# Crystals that contain molybdenum compared by elastic constant C11, density and minimum optical phonon frequency

The table below lists 9 crystals that contain molybdenum with their elastic constant C11, density and minimum optical phonon frequency, all of them calculated with PBE in Quantum ESPRESSO 7.5.

```
crystal             C11 (GPa)  density (g/cm³)  min. optical phonon at Γ (cm⁻¹)
Sr2CaMoO6 (Fm-3m)         236            4.714                           -179.2
Ba2CaMoO6 (Fm-3m)         214            5.566                            -85.0
MoSi3C4 (P3m1)            432            4.271                            115.2
AgMo3 (P4/mmm)            223           10.056                            137.1
AgMo3 (Cu3Au type)        273           10.302                            146.5
Nb2MoCN2 (P-6m2)          544            8.214                            155.3
MoSi2 (P6_222)            404            6.229                            191.4
TiMo2 (I4/mmm)            382            8.386                            217.1
MoN (WC type)             608            8.985                            479.6
```

Of all the crystals here, the elastic constant C11 is highest for MoN (608 GPa) and lowest for Ba2CaMoO6 (214 GPa). There is a tendency here: where the minimum optical phonon frequency is higher, the elastic constant C11 is usually higher too. Compare AgMo3 (Cu3Au type) with MoSi3C4. The minimum optical phonon frequency is higher for AgMo3 (Cu3Au type) (146.5 cm⁻¹ against 115.2 cm⁻¹), but the elastic constant C11 of AgMo3 (Cu3Au type) is lower (273 GPa against 432 GPa). One thing to watch in this table is how imaginary frequencies are written. They show up as negative numbers, and any negative entry tells us the structure isn't stable in this form.